The workflow computed density of states near the Fermi level and Fermi velocity for 12 crystals that contain aluminium. It used r2SCAN as the method and VASP as the program. The results are collected in the following table. The calculations start from structures that had already been relaxed with PBEsol. The mean atomic mass is fixed by the composition. The calculations play no part in it.

\begin{tabular}{lrrrr}
\hline
crystal & structure & mean atomic mass (u) & DOS within 0.2 eV of the Fermi level (states/eV per atom) & mean Fermi velocity (×10⁵ m/s) \\
\hline
ZnAl & Cmmm & 46.18 & 0.3 & 13.9 \\
AlInSbP & Pmm2 & 73.63 & 0.3 & 10.0 \\
Al2CuAg & P2/m & 56.34 & 0.3 & 9.1 \\
Al2Re & CdI2 type & 80.06 & 0.2 & 8.6 \\
Al2NiCu & P2/m & 44.05 & 0.3 & 7.1 \\
AlNi & R-3m & 42.84 & 0.4 & 6.7 \\
HfAl & Cmcm & 102.74 & 0.5 & 5.3 \\
AlCoAu & P3m1 & 94.30 & 0.4 & 5.3 \\
TiAlNiRu & P4mm & 58.65 & 0.3 & 4.2 \\
TiAl & WC type & 37.42 & 1.1 & 3.2 \\
TiAlCoRh & P4mm & 59.17 & 0.6 & 2.7 \\
AlGaCo2 & P4/mmm & 53.64 & 0.5 & 2.5 \\
\hline
\end{tabular}

In this table, a higher Fermi velocity tends to go with a lower density of states near the Fermi level. The tendency has exceptions. Compare ZnAl with Al2Re. The Fermi velocity is 13.9 ×10⁵ m/s for ZnAl and 8.6 ×10⁵ m/s for Al2Re, so it is higher for ZnAl. The density of states near the Fermi level is 0.3 states/eV per atom for ZnAl and 0.2 states/eV per atom for Al2Re, which is higher for ZnAl. The comparison of AlNi with TiAlNiRu gives another exception. AlNi reaches the higher Fermi velocity of the two, with 6.7 ×10⁵ m/s for AlNi and 4.2 ×10⁵ m/s for TiAlNiRu. For density of states near the Fermi level, the value of AlNi is higher, with 0.4 states/eV per atom for AlNi and 0.3 states/eV per atom for TiAlNiRu. The mean Fermi velocity is 3.4 ×10⁵ m/s for the 3 crystals that contain titanium and 7.6 ×10⁵ m/s for all others.